Calculated lattice parameter a, Young's modulus, Poisson's ratio and longitudinal speed of sound of crystals of space group Pa-3

For this exercise we take 7 crystals of space group Pa-3 and tabulate their lattice parameter a, Young's modulus, Poisson's ratio and longitudinal speed of sound. Every value was calculated with rVV10, using the unnamed code.

```
crystal  a (Å)  Young's modulus (GPa)  Poisson's ratio  longitudinal speed of sound (km/s)
PdSe2     6.34                  47.62            0.404                                3.90
WTe2      6.77                 113.25            0.300                                4.03
VTe2      6.82                  97.21            0.229                                4.18
MoTe2     6.84                 101.24            0.283                                4.23
ZrTe2     7.21                  59.84            0.341                                3.88
PdTe2     6.77                  60.97            0.356                                3.60
MoSe2     6.36                 123.92            0.286                                4.95
```

- As a general tendency, where the longitudinal speed of sound is higher, the Poisson's ratio is lower.
- Compare MoSe2 with VTe2. The longitudinal speed of sound of MoSe2 is higher (4.95 km/s against 4.18 km/s), while its Poisson's ratio is higher (0.286 against 0.229).
- No crystal in the table exceeds the longitudinal speed of sound of MoSe2, which is 4.95 km/s, and none falls below that of PdTe2, which is 3.60 km/s.